**Crystals of space group Pm-3n: volume per atom, density and formation energy**

The entries in the table are the volume per atom, density and formation energy of 7 crystals of space group Pm-3n, computed with PW91 in VASP. The mean atomic mass is simply obtained from the formula, whereas the other values come from the calculations.

| crystal | mean atomic mass (u) | volume per atom (Å³) | density (g/cm³) | formation energy (eV/atom) |
|---|---|---|---|---|
| Nb3In | 98 | 18.9 | 8.65 | 0.0229 |
| Nb3Al | 76 | 17.5 | 7.24 | -0.1888 |
| Nb3Ir | 118 | 17.5 | 11.20 | -0.4130 |
| V3Sb | 69 | 15.0 | 7.58 | -0.2027 |
| V3Au | 87 | 14.5 | 10.03 | -0.0532 |
| V3Si | 45 | 13.0 | 5.77 | -0.4473 |
| V3Co | 53 | 12.6 | 7.00 | -0.2089 |

The largest volume per atom in the table belongs to Nb3In (18.9 Å³), the smallest to V3Co (12.6 Å³). There is a general tendency in the table for the volume per atom to be larger when the mean atomic mass is higher. The trend does not hold for Nb3Ir and Nb3In. With 118 u, Nb3Ir has the higher mean atomic mass (against 98 u for Nb3In), but its volume per atom is smaller: 17.5 Å³ against 18.9 Å³. If we separate the 3 crystals that contain niobium from the others, their mean volume per atom is 18.0 Å³ against 13.8 Å³.